For 11 films that contain aluminium, the table reports the work function and density of states near the Fermi level, computed at the PBE level in GPAW 26.7.0.

```json
[
  {"crystal": "TiNbAl6(010)", "crystal structure": "C2/m", "film": "9.6 Å", "work function (eV)": 4.3, "DOS within 0.2 eV of the Fermi level (states/eV per atom)": 0.616},
  {"crystal": "TiAl4(100)", "crystal structure": "C2/m", "film": "10.9 Å", "work function (eV)": 4.4, "DOS within 0.2 eV of the Fermi level (states/eV per atom)": 0.544},
  {"crystal": "Al2CoNi(110)", "crystal structure": "Pmm2", "film": "6.5 Å", "work function (eV)": 4.6, "DOS within 0.2 eV of the Fermi level (states/eV per atom)": 1.004},
  {"crystal": "AlNiCu(010)", "crystal structure": "Imm2", "film": "5.0 Å", "work function (eV)": 4.4, "DOS within 0.2 eV of the Fermi level (states/eV per atom)": 0.498},
  {"crystal": "Al3Pd2(0001)", "crystal structure": "P-3m1", "film": "20.9 Å", "work function (eV)": 4.2, "DOS within 0.2 eV of the Fermi level (states/eV per atom)": 0.240},
  {"crystal": "Ta6Al2Ga7(100)", "crystal structure": "–", "film": "10 Å, Al at the surface", "work function (eV)": 4.1, "DOS within 0.2 eV of the Fermi level (states/eV per atom)": 0.564},
  {"crystal": "Ba2AlSb(010)", "crystal structure": "–", "film": "10 Å, Sb at the surface", "work function (eV)": 2.8, "DOS within 0.2 eV of the Fermi level (states/eV per atom)": 0.927},
  {"crystal": "Ti2AlGa(110)", "crystal structure": "P4/mmm", "film": "8.0 Å", "work function (eV)": 4.0, "DOS within 0.2 eV of the Fermi level (states/eV per atom)": 1.113},
  {"crystal": "LaMgAlAu(110)", "crystal structure": "F-43m", "film": "12.7 Å", "work function (eV)": 3.5, "DOS within 0.2 eV of the Fermi level (states/eV per atom)": 0.583},
  {"crystal": "AlCu(100)", "crystal structure": "C2/m", "film": "13.9 Å", "work function (eV)": 4.0, "DOS within 0.2 eV of the Fermi level (states/eV per atom)": 0.276},
  {"crystal": "LiAl3(100)", "crystal structure": "I4/mmm", "film": "6.1 Å", "work function (eV)": 4.1, "DOS within 0.2 eV of the Fermi level (states/eV per atom)": 0.344}
]
```

Ti2AlGa(110) shows the highest density of states near the Fermi level in the set, 1.113 states/eV per atom, while Al3Pd2(0001) shows the lowest, 0.240 states/eV per atom. The work function does not follow the density of states near the Fermi level in any evident way within this set.